# Computed volume per atom, density and band gap for a set of crystals that contain tin

For 10 crystals that contain tin, the volume per atom, density and band gap are given in the following table. The values were obtained from calculations with PBE in Quantum ESPRESSO.

```
crystal              volume per atom (Å³)  density (g/cm³)  band gap (eV)
AuPdSn2 (P-3m1)                    22.020           10.196          0.000
Hf3SnO8 (C2/m)                     12.701            8.522          2.622
Hf2SiSnO8 (P2)                     11.191            7.812          3.651
GeSn2Te2Se (P-3m1)                 29.125            6.122          0.000
SrZrTiSnO6 (F-43m)                 13.320            5.503          2.341
SiGe4Sn3 (Amm2)                    28.045            4.994          0.000
Si3GeSn2N8 (Pm)                    12.819            4.685          1.819
Si3Ge4Sn (Amm2)                    23.824            4.300          0.000
Cs2SnPbBr6 (P4/mmm)                42.351            4.200          1.100
Sr2SnS4 (Ama2)                     27.738            3.611          2.436
```

It can be seen that volume per atom and band gap mostly run in opposite directions: the crystals with a larger volume per atom usually have a smaller band gap. The trend does not hold everywhere. Compared with AuPdSn2, Cs2SnPbBr6 has a larger volume per atom (42.351 Å³ against 22.020 Å³), but its band gap is larger (1.100 eV against 0.000 eV). A second case of this kind is given by Sr2SnS4 and Si3GeSn2N8. The volume per atom is 27.738 Å³ for Sr2SnS4 and 12.819 Å³ for Si3GeSn2N8, so it is larger for Sr2SnS4. The band gap, however, is 2.436 eV for Sr2SnS4 and 1.819 eV for Si3GeSn2N8, which means that it is larger for Sr2SnS4. If only the 3 crystals that contain oxygen are considered, a mean band gap of 2.871 eV is obtained, compared with 0.765 eV for the remaining crystals. The volume per atom of SiGe4Sn3 (28.045 Å³) is close to that of Sr2SnS4 (27.738 Å³). Their band gap, however, differs clearly, with 0.000 eV for SiGe4Sn3 against 2.436 eV for Sr2SnS4.

The densities given by PBE are usually slightly too low, because the volumes it gives are usually slightly larger than measured.